A table of net spin moment per atom and mean nearest-neighbour distance for crystals of space group I4/mmm

Below are calculated values of the net spin moment per atom and mean nearest-neighbour distance for 12 crystals of space group I4/mmm, obtained with PBEsol in VASP. The mean atomic mass needs no calculation, as it follows from the formula alone.

| crystal | mean atomic mass (u) | net moment per atom (μB) | mean nearest-neighbour distance (Å) |
|---|---|---|---|
| BaMn2Sn2 | 96.93 | 0.00 | 2.86 |
| Sr2RhO4 | 48.88 | 0.13 | 2.10 |
| Al2Ni5Pt | 67.81 | 0.17 | 2.53 |
| SrCo2As2 | 71.07 | 0.18 | 2.48 |
| YFe2B2 | 44.44 | 0.24 | 2.17 |
| TlCo2Se2 | 96.04 | 0.33 | 2.51 |
| HfCo2Pt2 | 137.30 | 0.63 | 2.54 |
| AlCo2Ni | 50.89 | 0.69 | 2.49 |
| Fe3N2 | 39.11 | 1.13 | 1.89 |
| NdMn2Si2 | 62.06 | 1.31 | 2.48 |
| GdOs2Si2 | 118.78 | 1.41 | 2.54 |
| HoFe2Sn2 | 102.81 | 1.68 | 2.69 |

Across the table, the net spin moment per atom ranges from 0.00 μB for BaMn2Sn2 to 1.68 μB for HoFe2Sn2. Across this set, knowing the net spin moment per atom of a crystal says little about its mean atomic mass.